**Calculated band gaps for crystals that contain barium**

We calculated the band gaps of 10 crystals that contain barium with LDA, using FLEUR MaX-R8.1. The table collects the results. Structure relaxation was done separately, with PBE. Unlike the other columns, the mean atomic mass is taken from the formula alone.

\begin{tabular}{lrrr}
\hline
crystal & structure & band gap (eV) & mean atomic mass (u) \\
\hline
BaAu2Se2 & I4/mmm & 0.00 & 138 \\
BaAgAs & P6\_3/mmc & 0.00 & 107 \\
BaRu2As2 & I4/mmm & 0.00 & 98 \\
Ba2PbO4 & I4/mmm & 1.25 & 78 \\
Ba3SrS4 & Pm-3m & 2.10 & 78 \\
Ba2Ti3PbO9 & P3m1 & 2.52 & 51 \\
Ba2LuNbO6 & Fm-3m & 2.93 & 64 \\
Ba2ZrHfO6 & P4/mmm & 3.17 & 64 \\
BaSrZr2O6 & I-42m & 3.38 & 50 \\
BaSrCl2F2 & Imma & 5.40 & 56 \\
\hline
\end{tabular}

Crystals with a higher mean atomic mass mostly have a smaller band gap. Ba2Ti3PbO9 and Ba2ZrHfO6 are one counterexample. The mean atomic mass of Ba2ZrHfO6 (64 u) is higher than that of Ba2Ti3PbO9 (51 u), but the band gap of Ba2ZrHfO6 (3.17 eV) is larger than that of Ba2Ti3PbO9 (2.52 eV). Mean band gap: 3.63 eV for the 3 crystals that contain strontium, 1.41 eV for all others.